# Results on minimum direct gaps for crystals that contain titanium

Calculations with GLLB-SC in GPAW 26.7.0 have now been completed for 12 crystals that contain titanium, and the table presents the resulting minimum direct gaps. Prior to these calculations, the crystal structures had been relaxed with PBE. Unlike the other columns, the mean atomic mass was not calculated but derived from the formula.

\begin{tabular}{lrr}
\hline
crystal & mean atomic mass (u) & minimum direct gap (eV) \\
\hline
TiSi2O6 (C222) & 22.23 & 6.669 \\
Ti3SiO8 (C2/m) & 24.97 & 3.366 \\
TiO2 (P4\_2/nmc) & 26.62 & 4.598 \\
TiO2 (P6\_222) & 26.62 & 5.815 \\
ZrTiO4 (P4/nbm) & 33.85 & 5.249 \\
HfTi2GeO8 (Imm2) & 39.57 & 3.503 \\
ZrTiS4 (P4/nbm) & 44.56 & 1.075 \\
ZrTiSn2O6 (Pmm2) & 47.25 & 3.099 \\
HfTiO4 (P-4m2) & 48.39 & 4.366 \\
Ba2ZrTiO6 (Amm2) & 50.97 & 5.404 \\
Ba2ZrTiO6 (Pmm2) & 50.97 & 4.843 \\
BaTi2PbO6 (P4/mmm) & 53.63 & 3.580 \\
\hline
\end{tabular}

Of the crystals in the table, TiSi2O6 has the largest minimum direct gap, at 6.669 eV, and ZrTiS4 the smallest, at 1.075 eV. The data do not show any evident connection between the minimum direct gap and the mean atomic mass.